The table lists the lattice parameter b and lattice parameter a of 6 crystals of space group Imma that contain oxygen, all calculated with PBEsol in CP2K.

| crystal | b (Å) | a (Å) |
|---|---|---|
| LuAlO3 | 7.4391 | 5.17 |
| CaTa2SnO7 | 7.4668 | 7.39 |
| BaSrO2 | 10.7650 | 7.61 |
| SrSnO3 | 8.1360 | 5.77 |
| LaAlO3 | 7.5786 | 5.36 |
| BaPbO3 | 8.6748 | 6.12 |

BaSrO2 has the largest lattice parameter a in the table, 7.61 Å, and LuAlO3 has the smallest, at 5.17 Å. The lattice parameter b and the lattice parameter a tend to rise together: a larger lattice parameter b usually comes with a larger lattice parameter a. The tendency does not hold for SrSnO3 and CaTa2SnO7. The lattice parameter b of SrSnO3 is larger (8.1360 Å against 7.4668 Å), but its lattice parameter a is smaller (5.77 Å against 7.39 Å).